Computed density of states near the Fermi level, distance to the site's neighbours and change in volume per atom for a set of point defects in crystals that contain silicon

The following table gives the density of states near the Fermi level, distance to the site's neighbours and change in volume per atom of 7 point defects in crystals that contain silicon, as calculated in VASP with r2SCAN+D3(BJ).

```
crystal    crystal structure                                            defect  DOS within 0.4 eV of the Fermi level (states/eV per atom)  mean distance to neighbours (Å)  change in volume (%)
Si2GeC                 P-4m2                                            25% Ga                                                      0.105                             2.14                   0.8
SiSn7                  P-43m                        Sb-doped, cell of 32 atoms                                                      0.115                             2.90                   2.5
Si3GeSnC3               P3m1                                           8.33% N                                                      0.142                             2.10                   0.4
Si3Sn2Pb3               P3m1                                           16.7% P                                                      0.195                             2.63                   0.7
Si3Ge3Sn4               Imm2                                            25% As                                                      0.203                             2.49                  -3.1
HfSiTe                P4/nmm                        Br-doped, cell of 24 atoms                                                      0.219                             2.87                  -0.1
Si7Ge                   R-3m  25% As, +0.8% biaxial strain in the (0001) plane                                                      0.412                             2.56                   0.2
```

The density of states near the Fermi level ranges from 0.105 states/eV per atom for Si2GeC with 25% Ga to 0.412 states/eV per atom for Si7Ge with 25% As. In most cases, a larger change in volume per atom goes together with a lower density of states near the Fermi level. One exception: Si7Ge with 25% As has a larger change in volume per atom than Si3Ge3Sn4 with 25% As (0.2 % against -3.1 %), while the density of states near the Fermi level of Si7Ge with 25% As is higher (0.412 states/eV per atom against 0.203 states/eV per atom).